Point defects in crystals that contain hafnium: change in volume per atom, distance to the site's neighbours and density of states near the Fermi level

Here we turn to 9 point defects in crystals that contain hafnium. Their change in volume per atom, distance to the site's neighbours and density of states near the Fermi level, as calculated with PBEsol in VASP 6.6.1, are listed in the table that follows.

```
crystal    crystal structure                                           defect  change in volume (%)  mean distance to neighbours (Å)  DOS within 0.4 eV of the Fermi level (states/eV per atom)
Hf2Cu                 I4/mmm  25% Zr, −0.8% biaxial strain in the (001) plane                  0.60                             3.00                                                      0.630
HfZn2            cubic Laves                                           25% Ta                 −2.28                             2.99                                                      0.866
HfTaMoSi6                 P2                       Pb-doped, cell of 36 atoms                  2.90                             2.88                                                      0.343
HfTiSi2                 R-3m                        V-doped, cell of 32 atoms                 −0.83                             2.47                                                      0.321
ZrHfN2                  R-3m                       Pb-doped, cell of 28 atoms                  3.13                             2.46                                                      0.290
Hf5CN4                  R-3m                                            25% O                  0.17                             2.31                                                      0.312
HfNb5N6                P-6m2                                          5.56% O                  0.14                             2.24                                                      0.250
Zr2HfN3                P-3m1                                           25% Nb                 −1.94                             2.24                                                      0.329
HfC                rock salt                                          12.5% W                 −2.73                             2.23                                                      0.228
```

The density of states near the Fermi level is highest for HfZn2 with 25% Ta, where it reaches 0.866 states/eV per atom, and lowest for HfC with 12.5% W, where it comes to 0.228 states/eV per atom. The table suggests that the distance to the site's neighbours generally follows the density of states near the Fermi level: crystals whose density of states near the Fermi level is higher mostly have a distance to the site's neighbours that is larger too. Looking closely, Zr2HfN3 with 25% Nb and Pb-doped ZrHfN2 do not fit the pattern. The density of states near the Fermi level is 0.329 states/eV per atom for Zr2HfN3 with 25% Nb and 0.290 states/eV per atom for Pb-doped ZrHfN2, while the distance to the site's neighbours is 2.24 Å for Zr2HfN3 with 25% Nb and 2.46 Å for Pb-doped ZrHfN2, so the distance to the site's neighbours of Zr2HfN3 with 25% Nb is smaller.